# Calculated volume per atom and density of crystals of space group P4/mmm that contain oxygen

For 14 crystals of space group P4/mmm that contain oxygen, we calculated the volume per atom and density with r2SCAN, using VASP 6.6.1, and gathered the results in the table.

```
crystal     volume per atom (Å³)  density (g/cm³)
SrCaO2                     15.70            4.224
MgZnO2                      9.52            5.305
BaTi2SnO6                  12.39            6.000
Sr2NbBiO6                  15.19            6.266
Ba3Ti2SnO9                 13.24            6.441
Ba3ZrNb2O9                 14.14            6.521
La4BiSbO4                  23.35            6.759
CsLaSn2O6                  13.98            7.190
TiTaSn2O6                  12.71            7.346
BaSrHfSnO6                 13.97            7.350
Ba2HfNbO6                  14.11            7.554
BaNb2PbO6                  13.57            7.664
ScTaPb2O6                  13.49            9.065
InHgO                      19.42            9.447
```

La4BiSbO4 has the largest volume per atom in the table, at 23.35 Å³, and MgZnO2 the smallest, at 9.52 Å³. Knowing the volume per atom of a crystal here tells you little about its density. To get the density of a crystal, divide the mean atomic mass by the volume per atom. Taking the mass in u and the volume in Å³, the result times 1.6605 is the density in g/cm³. The volume per atom barely differs between Ba3Ti2SnO9 (13.24 Å³) and ScTaPb2O6 (13.49 Å³), but the density clearly does, at 6.441 g/cm³ and 9.065 g/cm³.